Results for crystals of four elements, densities of states near the Fermi level

This log entry collects the densities of states near the Fermi level of 8 crystals of four elements, calculated at the r2SCAN+rVV10 level in the unnamed plane-wave code. The geometries used here come from an earlier relaxation with PBE. Mean atomic mass comes from the chemical formula, not from the calculations.

| crystal | structure | DOS within 0.2 eV of the Fermi level (states/eV per atom) | mean atomic mass (u) |
|---|---|---|---|
| Mn3Zn2Cr3C2 | P-4m2 | 0.5 | 47.6 |
| TaNb3Bi2As2 | Cm | 0.3 | 128.4 |
| SrZrFe2O6 | P4/mmm | 0.5 | 38.7 |
| TiSnPb2Se6 | Pmm2 | 0.1 | 105.5 |
| LuMnCoSi2 | I-4m2 | 0.5 | 69.0 |
| RhBiSO2 | P4mm | 0.4 | 75.2 |
| Fe3CoNiPd | Amm2 | 0.9 | 65.3 |
| Pd3PtSi2Ge2 | Amm2 | 0.2 | 89.5 |

There is a general tendency for a higher mean atomic mass to come with a lower density of states near the Fermi level. Compared with SrZrFe2O6, Fe3CoNiPd has a higher mean atomic mass, 65.3 u against 38.7 u, and nevertheless a higher density of states near the Fermi level, 0.9 states/eV per atom against 0.5 states/eV per atom. At the top of the range sits Fe3CoNiPd, with a density of states near the Fermi level of 0.9 states/eV per atom. TiSnPb2Se6 is at the bottom with 0.1 states/eV per atom.